## Crystals that contain lithium compared by band gap and mean nearest-neighbour distance

The table lists the band gap and mean nearest-neighbour distance of 14 crystals that contain lithium, calculated with PBEsol in the unnamed code. We obtain the mean atomic mass from the formula, not from the calculations.

| crystal | structure | band gap (eV) | mean nearest-neighbour distance (Å) | mean atomic mass (u) |
|---|---|---|---|---|
| NaLiH2 | P4/mmm | 3.50 | 2.23 | 8.0 |
| Li3N | P6/mmm | 1.09 | 2.00 | 8.7 |
| Li2FeCoO4 | P2/m | 0.00 | 1.98 | 24.1 |
| LiNiSO | P3m1 | 0.00 | 2.10 | 28.4 |
| Li4Br3Cl | Pm-3m | 5.26 | 2.67 | 37.9 |
| Li5Sn2 | R-3m | 0.00 | 2.76 | 38.9 |
| LiAgCl2 | R-3m | 2.44 | 2.61 | 46.4 |
| LiNi2Ge | Heusler | 0.00 | 2.42 | 49.2 |
| LiSc2Rh | Heusler | 0.00 | 2.81 | 49.9 |
| LiAg | P4/mmm | 0.00 | 2.69 | 57.4 |
| LiLaGa6 | P4/mmm | 0.00 | 2.84 | 70.5 |
| LiCuAg2Se2 | P-6m2 | 0.00 | 2.66 | 74.0 |
| Li8Ag4Bi3Sb | P-43m | 0.00 | 2.86 | 77.2 |
| LiHg3 | P6_3/mmc | 0.00 | 2.97 | 152.2 |

Li2FeCoO4 shows the smallest mean nearest-neighbour distance, 1.98 Å, and LiHg3 the largest, 2.97 Å. A larger mean nearest-neighbour distance tends to go with a higher mean atomic mass. Li4Br3Cl and LiNi2Ge go against this tendency: Li4Br3Cl has the larger mean nearest-neighbour distance (2.67 Å against 2.42 Å), yet its mean atomic mass is lower (37.9 u against 49.2 u).